### Films with (110) faces, calculated surface energy, work function and mean nearest-neighbour distance

The following surface energy, work function and mean nearest-neighbour distance of 8 films with (110) faces come from calculations I ran in CP2K with optB88-vdW.

| crystal | crystal structure | film | surface energy (J/m²) | work function (eV) | mean nearest-neighbour distance (Å) |
|---|---|---|---|---|---|
| SnS2(110) | Pa-3 | 9.0 Å | 0.09 | 5.6 | 2.4429 |
| AlNi(110) | CsCl type | 4.1 Å | 1.70 | 5.0 | 2.4850 |
| PtW(110) | P4/mmm | 11.6 Å | 2.87 | 4.9 | 2.6658 |
| TiZn(110) | CsCl type | 8.8 Å | 1.92 | 4.7 | 2.7398 |
| TaC(110) | rock salt | 9.5 Å | 3.58 | 4.4 | 2.1673 |
| In(110) | bcc | 13.5 Å | 0.45 | 4.0 | 3.2997 |
| TiMoN(110) | I4_1md | 4.4 Å | 2.87 | 3.9 | 1.9720 |
| NaBi(110) | P4/mmm | 4.9 Å | 0.35 | 3.4 | 3.2352 |

There is no evident tendency linking mean nearest-neighbour distance and work function among these entries. The work function ranges from 3.4 eV for NaBi(110) to 5.6 eV for SnS2(110).